Calculated with PBE in Quantum ESPRESSO 7.5, the ionisation energy, electron affinity and band gap of 15 films with (110) faces that contain phosphorus are collected in the table below.

```
crystal	crystal structure	film	ionisation energy (eV)	electron affinity (eV)	band gap (eV)
K3GaP2(110)	C2/c	14.6 Å	3.5	2.3	1.148
Ga2AsP(110)	Pmc2_1	6.9 Å	5.1	3.8	1.345
InP(110)	zinc blende	10.5 Å	5.2	4.1	1.038
In2PN(110)	–	8 Å, N at the surface	4.8	4.6	0.206
B7P5N2(110)	–	11 Å, N at the surface	5.0	4.6	0.396
Al3As2P(110)	–	12 Å, P at the surface	5.4	4.3	1.036
GaP(110)	–	12 Å, P at the surface	5.3	4.1	1.210
In3AsP2(110)	–	13 Å, As at the surface	5.0	4.1	0.897
B2SbP(110)	–	8 Å, P at the surface	4.9	4.7	0.164
Ga5As3P2(110)	–	10 Å, P at the surface	5.1	4.2	0.874
Ga3SbP2(110)	–	12 Å, Sb at the surface	4.1	3.8	0.260
AlP(110)	zinc blende	7.8 Å	5.8	4.3	1.453
Ba3ZnP2S(110)	P4/mmm	9.9 Å	3.3	2.8	0.538
Li3PSe2S2(110)	Fmm2	8.7 Å	5.9	3.6	2.308
NbP(110)	I4_1md	8.3 Å	4.0	4.0	0.000
```

- Ionisation energy and band gap tend to rise together here: a larger band gap mostly comes with a higher ionisation energy.
- One exception is K3GaP2(110): its band gap is larger than that of B7P5N2(110) (1.148 eV against 0.396 eV), yet its ionisation energy is lower (3.5 eV against 5.0 eV).
- Similarly, the band gap of Ba3ZnP2S(110) (0.538 eV) is larger than that of B2SbP(110) (0.164 eV), and yet the ionisation energy of Ba3ZnP2S(110), 3.3 eV, is lower than the 4.9 eV of B2SbP(110).
- Of all entries, Li3PSe2S2(110) has the largest band gap, at 2.308 eV, and NbP(110) the smallest, at 0.000 eV.